Each row gives one of 13 films with (11-20) faces, with the ionisation energy, minimum direct gap and electron affinity calculated with vdW-DF-cx in SIESTA 5.4.2. Before these calculations, the structures had been relaxed with PBE.

```
crystal            crystal structure                    film  ionisation energy (eV)  minimum direct gap (eV)  electron affinity (eV)
CsRbICl(11-20)                   R3m                   7.7 Å                   4.775                     3.59                    1.19
AlN(11-20)                  wurtzite                   9.4 Å                   5.885                     3.01                    2.88
ZnBe3Te2S2(11-20)                R3m                   9.6 Å                   5.500                     2.25                    3.67
MgZn2Te3(11-20)                 P3m1                   8.9 Å                   5.437                     2.18                    3.25
AlBN2(11-20)                    P3m1                   7.1 Å                   5.035                     2.14                    2.92
Ga3AsP2(11-20)                  P3m1                   3.9 Å                   5.367                     2.04                    3.48
Ga2InAs3(11-20)                 P3m1                   4.2 Å                   5.209                     1.85                    3.58
BaSrO2(11-20)                   R-3m                   9.6 Å                   2.084                     1.73                    0.36
CdHgSeS(11-20)                  P3m1                   6.5 Å                   5.859                     1.66                    4.20
ZnSiN2(11-20)                    R3m                   6.1 Å                   5.601                     1.53                    4.13
Al3In2N5(11-20)                    –  8 Å, In at the surface                   4.923                     1.10                    3.96
GaInN2(11-20)                    R3m                  10.2 Å                   5.244                     0.69                    4.59
Al4SiC2(11-20)                  R-3m                   7.1 Å                   4.072                     0.56                    3.79
```

Crystals with a larger minimum direct gap tend to have a smaller electron affinity, though not in every case. ZnBe3Te2S2(11-20) runs against this: its minimum direct gap is larger than that of BaSrO2(11-20) (2.25 eV against 1.73 eV), yet its electron affinity is larger (3.67 eV against 0.36 eV). The tendency also fails for CdHgSeS(11-20) compared with Al4SiC2(11-20). Although CdHgSeS(11-20) has a larger minimum direct gap, 1.66 eV against 0.56 eV, its electron affinity is larger: 4.20 eV against 3.79 eV. The largest minimum direct gap is found for CsRbICl(11-20) and the smallest for Al4SiC2(11-20), with 3.59 eV and 0.56 eV.